**Films with (100) faces that contain silicon: work function and density of states near the Fermi level**

The table lists the work function and density of states near the Fermi level of 9 films with (100) faces that contain silicon, calculated with AM05 in SIESTA 5.4.2. The geometries are those obtained from an earlier relaxation with PBEsol.

| crystal | crystal structure | film | work function (eV) | DOS within 0.2 eV of the Fermi level (states/eV per atom) |
|---|---|---|---|---|
| CoNiSi2(100) | P2_1 | 13.2 Å | 4.83 | 0.335 |
| SiC(100) | Ama2 | 5.7 Å | 4.47 | 0.338 |
| NiPdSi2(100) | Pmn2_1 | 10.2 Å | 4.55 | 0.364 |
| WMoSi4(100) | C2/m | 11.7 Å | 4.36 | 0.401 |
| NiSi(100) | Pnma | 10.2 Å | 4.62 | 0.425 |
| YAlSi(100) | Cmcm | 6.0 Å | 3.11 | 0.442 |
| TiTaSi3Ge(100) | C2 | 4.2 Å | 4.20 | 0.443 |
| BaPtSi3(100) | I4mm | 4.4 Å | 3.19 | 0.520 |
| LaMnSi(100) | P4/nmm | 8.0 Å | 2.47 | 0.979 |

Crystals with a larger work function tend to have a lower density of states near the Fermi level. An exception to this tendency is NiSi(100): its work function is larger than that of SiC(100) (4.62 eV against 4.47 eV), yet its density of states near the Fermi level is higher (0.425 states/eV per atom against 0.338 states/eV per atom). The highest density of states near the Fermi level in the table is found for LaMnSi(100) (0.979 states/eV per atom), the lowest for CoNiSi2(100) (0.335 states/eV per atom).